Below are 10 crystals of space group R3m that contain sulfur with their lattice parameter a and effective hole mass, each calculated with PW91 using SIESTA.

```
crystal     a (Å)  hole mass (mₑ)
Cd4HgS5     4.210           0.251
MgZn4S5     3.905           0.477
Mg3Cd2TeS4  4.218           0.321
Mg4CdS5     4.096           0.634
MgCd4SeS4   4.208           0.403
Mg3Hg2SeS4  4.176           0.251
Zn4HgS5     3.927           0.481
Zn4CdS5     3.898           0.544
Be4CdS5     3.557           0.731
Cd7SeS6     4.233           0.390
```

As a rule, the lattice parameter a is smaller where the effective hole mass is larger, with some exceptions. One exception involves Cd7SeS6 and Mg3Hg2SeS4. The effective hole mass of Cd7SeS6 (0.390 mₑ) exceeds that of Mg3Hg2SeS4 (0.251 mₑ), while its lattice parameter a (4.233 Å) is larger than that of Mg3Hg2SeS4 (4.176 Å). The 3 crystals that contain mercury have a mean effective hole mass of 0.328 mₑ, the others a mean of 0.500 mₑ.